Using PET-MAD-S 1.6 as implemented in UPET 0.3.1, we computed the density, volume per atom and formation energy of 11 crystals of space group Pa-3. The table below summarizes these values. The mean atomic mass listed here is fixed by the formula and is therefore not an outcome of the calculations.

<table>
<tr><th>crystal</th><th>density (g/cm³)</th><th>volume per atom (Å³)</th><th>formation energy (eV/atom)</th><th>mean atomic mass (u)</th></tr>
<tr><td>RuSe2</td><td>7.972</td><td>17.98</td><td>-0.532</td><td>86</td></tr>
<tr><td>OsS2</td><td>9.412</td><td>14.96</td><td>-0.532</td><td>85</td></tr>
<tr><td>CdSe2</td><td>6.041</td><td>24.77</td><td>-0.469</td><td>90</td></tr>
<tr><td>PtBi2</td><td>13.141</td><td>25.82</td><td>-0.272</td><td>204</td></tr>
<tr><td>PdS2</td><td>5.430</td><td>17.38</td><td>-0.292</td><td>57</td></tr>
<tr><td>PtAs2</td><td>10.493</td><td>18.20</td><td>-0.595</td><td>115</td></tr>
<tr><td>PtSb2</td><td>10.528</td><td>23.06</td><td>-0.524</td><td>146</td></tr>
<tr><td>AlSb</td><td>4.580</td><td>26.97</td><td>-0.127</td><td>74</td></tr>
<tr><td>WAs2</td><td>9.297</td><td>19.87</td><td>0.462</td><td>111</td></tr>
<tr><td>PtP2</td><td>9.067</td><td>15.69</td><td>-0.792</td><td>86</td></tr>
<tr><td>IrS2</td><td>9.077</td><td>15.63</td><td>-0.441</td><td>85</td></tr>
</table>

There is a broad tendency for the mean atomic mass to be higher in crystals whose density is higher. Compare OsS2 with CdSe2. The density is higher for OsS2 (9.412 g/cm³ against 6.041 g/cm³), but the mean atomic mass of OsS2 is lower (85 u against 90 u). Although the atoms of CdSe2 are heavier, it is the less dense of the two, because they take up more room, with a volume per atom of 24.77 Å³ against 14.96 Å³ for OsS2.